A table of maximum zone-centre phonon frequency without LO shift, mean nearest-neighbour distance and minimum optical phonon frequency for crystals of four elements

The table below lists the maximum zone-centre phonon frequency without LO shift, mean nearest-neighbour distance and minimum optical phonon frequency of 11 crystals of four elements, all calculated with SevenNet-0 in SevenNet 0.13.0.

| crystal | max. phonon at Γ, no LO shift (cm⁻¹) | mean nearest-neighbour distance (Å) | min. optical phonon at Γ (cm⁻¹) |
|---|---|---|---|
| Cd3Pb3Te5S (Pmmm) | 115.7 | 3.0809 | −112.53 |
| KSrHf2O6 (P4/mmm) | 707.1 | 2.2454 | −61.42 |
| ZrHfNb2N4 (P2/m) | 453.5 | 2.2349 | −165.19 |
| HfW3Mo2N6 (C2/m) | 774.3 | 2.1707 | 68.26 |
| SrCaRu2O6 (I-42m) | 551.5 | 2.1020 | −122.64 |
| K2TiTeO6 (Amm2) | 682.6 | 2.0549 | 128.72 |
| LaScTa2O8 (Cm) | 879.9 | 1.9950 | 63.83 |
| ZrTi2SnO8 (Imm2) | 731.9 | 1.9863 | −94.63 |
| LaSc5Al2O12 (Cm) | 750.8 | 1.9327 | 52.43 |
| ScAl2GaO6 (Pm) | 813.8 | 1.8680 | −46.85 |
| ScCN2F (Cmcm) | 2072.4 | 1.5608 | 70.14 |

- In most cases, the crystals with a larger mean nearest-neighbour distance show a lower maximum zone-centre phonon frequency without LO shift.
- Exceptions exist. For KSrHf2O6, the mean nearest-neighbour distance is 2.2454 Å and the maximum zone-centre phonon frequency without LO shift 707.1 cm⁻¹, for SrCaRu2O6 they are 2.1020 Å and 551.5 cm⁻¹, so the mean nearest-neighbour distance of KSrHf2O6 is larger while its maximum zone-centre phonon frequency without LO shift is higher.
- At the top end of the maximum zone-centre phonon frequency without LO shift range sits ScCN2F with 2072.4 cm⁻¹, and at the bottom end sits Cd3Pb3Te5S with 115.7 cm⁻¹.
- Of the crystals listed, 4 contain scandium. Their mean maximum zone-centre phonon frequency without LO shift is 1129.2 cm⁻¹, while the others have a mean of 573.8 cm⁻¹.

A quick reading guide for the phonon table: frequencies listed as negative are imaginary, and any imaginary frequency shows that the structure is unstable in this form.